## Crystals that contain antimony and their density, mean nearest-neighbour distance and formation energy

For 6 crystals that contain antimony, the density, mean nearest-neighbour distance and formation energy were obtained from MACE-MPA-0 calculations carried out with MACE, and the results are collected in the following table. The mean atomic mass is obtained from the formula, not from the computational results.

| crystal | structure | mean atomic mass (u) | density (g/cm³) | mean nearest-neighbour distance (Å) | formation energy (eV/atom) |
|---|---|---|---|---|---|
| Ga4SbAsP2 | Cm | 67.19 | 4.720 | 2.429 | -0.30 |
| Al4InSb4P | I-4 | 74.08 | 4.295 | 2.563 | -0.21 |
| Mn4CoNiCu2Sb4 | I-42m | 79.29 | 7.355 | 2.561 | -0.09 |
| Ga3InSbAs3 | Cm | 83.81 | 5.218 | 2.532 | -0.26 |
| GeSb | zinc blende | 97.19 | 4.806 | 2.794 | 0.26 |
| InSb | P4/mmm | 118.29 | 7.014 | 3.250 | 0.08 |

The extremes of the formation energy in this set are GeSb, at 0.26 eV/atom, and Ga4SbAsP2, at -0.30 eV/atom, the former being the highest and the latter the lowest. As a rule, those crystals whose formation energy is higher also have a mean nearest-neighbour distance that is larger. Not every pair follows the trend. Mn4CoNiCu2Sb4, whose formation energy is higher than that of Al4InSb4P (-0.09 eV/atom versus -0.21 eV/atom), has a mean nearest-neighbour distance of 2.561 Å, which is smaller than the 2.563 Å found for Al4InSb4P.